Titanium vacancies in crystals that contain nitrogen: calculated maximum shift of a host atom, defect formation energy and outward shift of the neighbours

We report the maximum shift of a host atom, defect formation energy and outward shift of the neighbours of 6 titanium vacancies in crystals that contain nitrogen. All values were obtained from PET-MAD-S 1.6 calculations performed with UPET.

```
crystal   crystal structure                                      defect  max. shift of a host atom (Å)  defect formation energy (eV)  mean outward shift of neighbours (Å)
ScTi3N4               Pm-3m                Ti vacancy, cell of 31 atoms                           0.11                         3.894                                  0.09
Zr2Ti3N5               R-3m  Ti vacancy (site 1 of 2), cell of 39 atoms                           0.11                         3.536                                  0.09
Hf2TiN3               P-3m1                Ti vacancy, cell of 47 atoms                           0.11                         3.028                                  0.08
ZrTi4N5                C2/m  Ti vacancy (site 1 of 2), cell of 29 atoms                           0.11                         3.091                                  0.08
Ti8N5                 P-4m2  Ti vacancy (site 3 of 4), cell of 25 atoms                           0.10                         4.260                                  0.05
Ti2CN                  R-3m  Ti vacancy (next to 6 C), cell of 31 atoms                           0.07                         8.050                                  0.02
```

The highest defect formation energy in the table, 8.050 eV, belongs to the Ti vacancy in Ti2CN, and the lowest, 3.028 eV, to the Ti vacancy in Hf2TiN3. The defect formation energy generally runs counter to the maximum shift of a host atom, being lower in crystals whose maximum shift of a host atom is larger.